**The formation energy and volume per atom of crystals that contain indium**

This table covers 10 crystals that contain indium. For each, the formation energy and volume per atom were computed with rVV10. VASP 6.6.1 was used.

| crystal | structure | formation energy (eV/atom) | volume per atom (Å³) |
|---|---|---|---|
| Al2InP3 | P3m1 | 0.12 | 20.151 |
| InB2N3 | P-6m2 | 0.08 | 11.772 |
| In2IN | P-6m2 | 0.06 | 28.964 |
| InCu2Au | F-43m | 0.02 | 16.579 |
| InBN2 | C2/m | −0.03 | 11.704 |
| InCuSe | Pma2 | −0.08 | 24.757 |
| In3GeBiTe7 | P3m1 | −0.20 | 32.758 |
| InBiTe3 | R3m | −0.22 | 34.614 |
| Ca2In2SbAs | P4mm | −0.55 | 30.307 |
| In2ICl | Amm2 | −0.87 | 34.596 |

In most cases, a larger volume per atom goes with a lower formation energy. Exceptions may occur. Against this tendency, the formation energy of Al2InP3 (0.12 eV/atom) is higher than that of InBN2 (−0.03 eV/atom), although Al2InP3 has a larger volume per atom (20.151 Å³ against 11.704 Å³).